## Results for crystals of two elements: mean nearest-neighbour distance and minimum direct gap

The table below lists the mean nearest-neighbour distance and minimum direct gap I have calculated so far for 10 crystals of two elements, using r2SCAN in GPAW. The mean atomic mass in the table is not a calculated result. It follows directly from the formula of each crystal.

```json
[
  {"crystal": "NaN3", "structure": "C2/m", "mean atomic mass (u)": 16.3, "mean nearest-neighbour distance (Å)": 1.491, "minimum direct gap (eV)": 4.95},
  {"crystal": "WN2", "structure": "P6_3/mmc", "mean atomic mass (u)": 70.6, "mean nearest-neighbour distance (Å)": 1.630, "minimum direct gap (eV)": 1.82},
  {"crystal": "SrC2", "structure": "I4/mmm", "mean atomic mass (u)": 37.2, "mean nearest-neighbour distance (Å)": 1.763, "minimum direct gap (eV)": 2.80},
  {"crystal": "BaC2", "structure": "I4/mmm", "mean atomic mass (u)": 53.8, "mean nearest-neighbour distance (Å)": 1.839, "minimum direct gap (eV)": 2.61},
  {"crystal": "AlN", "structure": "wurtzite", "mean atomic mass (u)": 20.5, "mean nearest-neighbour distance (Å)": 1.891, "minimum direct gap (eV)": 4.93},
  {"crystal": "WO3", "structure": "P6/mmm", "mean atomic mass (u)": 58.0, "mean nearest-neighbour distance (Å)": 1.899, "minimum direct gap (eV)": 1.73},
  {"crystal": "Cr2O3", "structure": "R-3c", "mean atomic mass (u)": 30.4, "mean nearest-neighbour distance (Å)": 1.966, "minimum direct gap (eV)": 2.63},
  {"crystal": "Si5Ge", "structure": "P-3m1", "mean atomic mass (u)": 35.5, "mean nearest-neighbour distance (Å)": 2.369, "minimum direct gap (eV)": 1.39},
  {"crystal": "CdS", "structure": "NiAs type", "mean atomic mass (u)": 72.2, "mean nearest-neighbour distance (Å)": 2.739, "minimum direct gap (eV)": 1.24},
  {"crystal": "CdTe", "structure": "P6_422", "mean atomic mass (u)": 120.0, "mean nearest-neighbour distance (Å)": 2.864, "minimum direct gap (eV)": 0.74}
]
```

I see a general tendency for a larger mean nearest-neighbour distance to go with a smaller minimum direct gap. The trend does not hold for AlN and WN2. Although the mean nearest-neighbour distance of AlN is larger (1.891 Å compared with 1.630 Å), its minimum direct gap of 4.93 eV is larger than the 1.82 eV of WN2. Of the crystals in the table, CdTe has the largest mean nearest-neighbour distance (2.864 Å) and NaN3 the smallest mean nearest-neighbour distance (1.491 Å). AlN and WO3 have nearly the same mean nearest-neighbour distance (1.891 Å and 1.899 Å), yet their minimum direct gap differs clearly, at 4.93 eV against 1.73 eV.